# Computed mean nearest-neighbour distance and ionisation energy for sheets that contain zirconium

Calculated with LDA in GPAW 26.7.0, the mean nearest-neighbour distance and ionisation energy of 12 sheets that contain zirconium are summarized in the following table.

```json
[
  {"crystal": "ZrI2", "form": "single layer", "mean nearest-neighbour distance (Å)": 2.88, "ionisation energy (eV)": 4.29},
  {"crystal": "ZrBr2", "form": "single layer", "mean nearest-neighbour distance (Å)": 2.70, "ionisation energy (eV)": 4.47},
  {"crystal": "ZrCl2", "form": "single layer", "mean nearest-neighbour distance (Å)": 2.56, "ionisation energy (eV)": 4.67},
  {"crystal": "ZrHfAs2I2", "form": "single layer", "mean nearest-neighbour distance (Å)": 2.76, "ionisation energy (eV)": 4.82},
  {"crystal": "Zr2Se3S", "form": "single layer", "mean nearest-neighbour distance (Å)": 2.58, "ionisation energy (eV)": 5.79},
  {"crystal": "ZrSn2Se6", "form": "single layer", "mean nearest-neighbour distance (Å)": 2.67, "ionisation energy (eV)": 5.96},
  {"crystal": "ZrHfBr2N2", "form": "single layer", "mean nearest-neighbour distance (Å)": 2.35, "ionisation energy (eV)": 6.40},
  {"crystal": "ZrHf4S10", "form": "single layer", "mean nearest-neighbour distance (Å)": 2.51, "ionisation energy (eV)": 6.42},
  {"crystal": "ZrS2", "form": "turned 180°, S over S", "mean nearest-neighbour distance (Å)": 2.53, "ionisation energy (eV)": 6.47},
  {"crystal": "ZrSnS4", "form": "single layer", "mean nearest-neighbour distance (Å)": 2.53, "ionisation energy (eV)": 6.63},
  {"crystal": "ZrSn2S6", "form": "single layer", "mean nearest-neighbour distance (Å)": 2.53, "ionisation energy (eV)": 6.71},
  {"crystal": "ZrO2", "form": "single layer", "mean nearest-neighbour distance (Å)": 2.08, "ionisation energy (eV)": 8.17}
]
```

Among the crystals listed, the highest ionisation energy is found for ZrO2, at 8.17 eV, while ZrI2 has the lowest, at 4.29 eV. Across the table, mean nearest-neighbour distance and ionisation energy broadly move in opposite directions. Exceptions do occur. ZrSnS4 has a larger mean nearest-neighbour distance than ZrHfBr2N2 (2.53 Å against 2.35 Å), yet its ionisation energy is higher (6.63 eV against 6.40 eV). ZrCl2 and ZrS2 have nearly the same mean nearest-neighbour distance (2.56 Å and 2.53 Å) but clearly different ionisation energies (4.67 eV and 6.47 eV).